**Distance to the site's neighbours, substitution energy and change in volume per atom for a set of zinc-doped crystals**

The table lists the distance to the site's neighbours, substitution energy and change in volume per atom of 19 zinc-doped crystals. All values were calculated with PET-OMat-S in UPET.

| crystal | crystal structure | defect | mean distance to neighbours (Å) | substitution energy (eV) | change in volume (%) |
|---|---|---|---|---|---|
| In | bcc | Zn-doped, cell of 32 atoms | 3.10 | 0.281 | -0.995 |
| Mg4GaBi | R-3m | Zn-doped, cell of 24 atoms | 3.10 | 0.230 | -0.987 |
| CuAu | P4/mmm | Zn-doped, cell of 32 atoms | 2.79 | -0.347 | 0.515 |
| NiPd | R-3m | Zn-doped, cell of 32 atoms | 2.69 | -1.040 | 0.605 |
| Al3InSb3As | R3m | Zn-doped, cell of 32 atoms | 2.63 | 0.004 | -1.657 |
| K3Au3Sb2 | R-3m | Zn-doped, cell of 32 atoms | 2.63 | 0.479 | -0.164 |
| ZrAl2 | P6_3/mmc | Zn-doped, cell of 36 atoms | 2.62 | 0.064 | -0.278 |
| Co | fcc | Zn-doped, cell of 27 atoms | 2.54 | -0.021 | 0.785 |
| CdHg4TeSe4 | Imm2 | Zn-doped, cell of 30 atoms | 2.52 | -0.915 | -1.744 |
| FeCoB | Fmmm | Zn-doped, cell of 36 atoms | 2.52 | 1.071 | 0.676 |
| Al2InAs3 | P3m1 | Zn-doped, cell of 24 atoms | 2.50 | 0.785 | -0.212 |
| MnGa4 | Im-3m | Zn-doped, cell of 30 atoms | 2.49 | -0.032 | -0.175 |
| LiGeB4 | Pmmm | Zn-doped, cell of 24 atoms | 2.49 | 1.267 | 2.168 |
| Ga4CdAs4Se | R3m | Zn-doped, cell of 30 atoms | 2.48 | 0.522 | -0.316 |
| Co2NiSi6 | P-3m1 | Zn-doped, cell of 36 atoms | 2.43 | 0.959 | 0.995 |
| Ba2In2O5 | Ima2 | Zn-doped, cell of 36 atoms | 2.26 | 1.710 | -0.874 |
| In2Si2O7 | C2/m | Zn-doped, cell of 33 atoms | 2.17 | 2.060 | -0.717 |
| AlInO3 | R3c | Zn-doped, cell of 40 atoms | 2.13 | 4.830 | 2.796 |
| Al2GaInN4 | P-42m | Zn-doped, +1% biaxial strain in the (001) plane, cell of 32 atoms | 2.08 | 1.709 | 0.619 |

The highest substitution energy in the table belonged to Zn-doped AlInO3 (4.830 eV), the lowest to Zn-doped NiPd (-1.040 eV). Where the distance to the site's neighbours was larger, the substitution energy was mostly lower. Zn-doped In and Zn-doped CdHg4TeSe4 did not fit this. The distance to the site's neighbours of Zn-doped In was larger (3.10 Å against 2.52 Å), but its substitution energy, 0.281 eV, was higher than the -0.915 eV of Zn-doped CdHg4TeSe4. Of the crystals in the table, 3 contain oxygen. Their mean substitution energy was 2.867 eV, against 0.314 eV for the others. Defect energies were computed for neutral defects, with atoms exchanged with the pure elements.